**Calculated density and Poisson's ratio for elemental crystals**

Below are 12 elemental crystals with their density and Poisson's ratio, each calculated with PBE+D3 using CP2K 2026.2.

| crystal | structure | density (g/cm³) | Poisson's ratio |
|---|---|---|---|
| Au | fcc | 19.1 | 0.44 |
| Cu | fcc | 9.2 | 0.33 |
| In | I4/mmm | 7.1 | 0.44 |
| Sn | I4/mmm | 7.1 | 0.42 |
| Te | P4/mmm | 6.6 | 0.41 |
| Te | P3_121 | 6.3 | 0.23 |
| Te | P3_221 | 6.3 | 0.22 |
| As | C2/m | 6.2 | 0.29 |
| As | Pm-3m | 6.2 | 0.28 |
| Se | P3_121 | 5.1 | 0.20 |
| Ge | diamond | 5.1 | 0.19 |
| Al | fcc | 2.8 | 0.31 |

Poisson's ratio and density mostly rise together here. One exception: Al has a higher Poisson's ratio than Te (P3_221) (0.31 against 0.22), while its density is lower (2.8 g/cm³ against 6.3 g/cm³). As (C2/m) and Te (P3_121) also deviate. The Poisson's ratio of As (C2/m) is higher (0.29 against 0.23), but its density, 6.2 g/cm³, is lower than the 6.3 g/cm³ of Te (P3_121).